Calculated effective hole mass, effective electron mass and band gap for crystals of four elements

For 19 crystals of four elements, I give the effective hole mass, effective electron mass and band gap below. These are calculated values, obtained with GLLB-SC as implemented in GPAW. All calculations start from structures relaxed with LDA. The mean atomic mass needs no calculation. It is fixed by the formula.

| crystal | structure | hole mass (mₑ) | electron mass (mₑ) | mean atomic mass (u) | band gap (eV) |
|---|---|---|---|---|---|
| AlGaIn2As4 | Pmm2 | 0.131 | 0.1 | 78 | 1.06 |
| Zn5CdHg2Te8 | Pm | 0.194 | 0.1 | 116 | 1.18 |
| MgCd2HgTe4 | Pm | 0.204 | 0.1 | 120 | 1.30 |
| ZnCd3Te2Se2 | Cmm2 | 0.228 | 0.1 | 102 | 1.38 |
| Zn5CdTe3Se3 | Cm | 0.283 | 0.1 | 88 | 1.47 |
| Mg3Cd4HgTe8 | Pm | 0.300 | 0.1 | 109 | 1.78 |
| MgZn3Cd2Se6 | P31m | 0.382 | 0.1 | 77 | 2.31 |
| Mg2Zn3CdSe6 | P31m | 0.421 | 0.2 | 69 | 2.78 |
| Zn5CdHg2S8 | Pm | 0.458 | 0.2 | 69 | 2.18 |
| Ge3TeSeS | P3m1 | 0.083 | 0.2 | 76 | 0.50 |
| HgPbTeSe | P3m1 | 0.360 | 0.2 | 154 | 0.43 |
| Mg3Cd4HgS8 | Pm | 0.565 | 0.2 | 61 | 2.79 |
| Zn4SiGe3N8 | P1 | 0.591 | 0.2 | 39 | 3.82 |
| CsPbBr2F | P4/mmm | 0.217 | 0.3 | 104 | 3.02 |
| Al3GaSbAs3 | Cm | 0.225 | 0.3 | 62 | 1.64 |
| MgPbTeSe | P3m1 | 0.497 | 0.5 | 110 | 1.84 |
| SrLi2GeS4 | I-42m | 0.829 | 0.5 | 38 | 3.66 |
| Sc2AlGaO6 | P-6m2 | 1.250 | 0.6 | 28 | 5.99 |
| Li2NbBiO6 | R3 | 2.170 | 0.8 | 41 | 3.38 |

For effective hole mass, the range runs from 0.083 mₑ for Ge3TeSeS up to 2.170 mₑ for Li2NbBiO6. On the whole, the band gap follows the effective hole mass: a larger effective hole mass mostly comes with a larger band gap. I note an exception in HgPbTeSe and CsPbBr2F. The effective hole mass is 0.360 mₑ for HgPbTeSe and 0.217 mₑ for CsPbBr2F, and the band gap is 0.43 eV and 3.02 eV, so the band gap of HgPbTeSe is smaller. A calculation like this cannot tell me whether all of these crystals can be made. Some of them are known only on paper.